This table holds density and formation energy of 11 crystals of space group C2/m, all worked out by calculation in MACE with MACE-MPA-0.

```
crystal    density (g/cm³)  formation energy (eV/atom)
Fe3Ni8Ru               8.9                      -0.027
Ni5Si3Ge2              6.7                      -0.283
Co3Ni2                 8.9                      -0.002
Rh5Ir                 13.8                      -0.007
BiS2                   5.9                      -0.268
Nb3Mo4                 9.5                      -0.104
Co4NiSi10              4.9                      -0.477
Rh2Ru5                12.0                       0.078
BaCa3O4                4.1                      -2.880
Fe3Ni2                 8.2                       0.010
LaCoSb3                7.5                      -0.401
```

- The density ranges from 4.1 g/cm³ for BaCa3O4 to 13.8 g/cm³ for Rh5Ir.
- On the whole, the formation energy is higher where the density is higher.
- Nb3Mo4 and Fe3Ni2 are an exception. The density of Nb3Mo4, 9.5 g/cm³, exceeds that of Fe3Ni2, 8.2 g/cm³, yet the formation energy of Nb3Mo4 is lower: -0.104 eV/atom against 0.010 eV/atom.